I calculated the outward shift of the neighbours and defect formation energy of 8 carbon vacancies with PET-OMAD-S, using UPET, and collect the results in the table below.

```
crystal	crystal structure	defect	mean outward shift of neighbours (Å)	defect formation energy (eV)
Si6GeC5	P31m	C vacancy (site 1 of 2), cell of 35 atoms	0.05	3.29
Nb3CN2	P-6m2	C vacancy, cell of 23 atoms	0.03	1.77
Nb2SnC	P6_3/mmc	C vacancy, cell of 31 atoms	-0.01	2.32
MoSi3C4	P3m1	C vacancy (site 3 of 4), cell of 31 atoms	-0.13	1.28
YC6	P6_3/mmc	C vacancy, cell of 41 atoms	0.07	2.05
Si4SnC5	R3m	C vacancy (site 4 of 5), cell of 29 atoms	-0.06	-0.74
Re2C	P6_3/mmc	C vacancy, cell of 23 atoms	-0.02	1.66
SiC	R3m	C vacancy (site 3 of 5), cell of 39 atoms	0.08	3.35
```

As a rule, though not without exception, a crystal with a higher defect formation energy also has a larger outward shift of the neighbours here. An exception is the C vacancy in Si6GeC5: its defect formation energy of 3.29 eV is higher than that of the C vacancy in YC6 (2.05 eV), but its outward shift of the neighbours is smaller, 0.05 Å compared with 0.07 Å. At 3.35 eV, the defect formation energy of the C vacancy in SiC is the highest in the table. The lowest defect formation energy, -0.74 eV, belongs to the C vacancy in Si4SnC5.

Each defect is treated as neutral, and atoms exchanged in forming it are referred to the pure elements.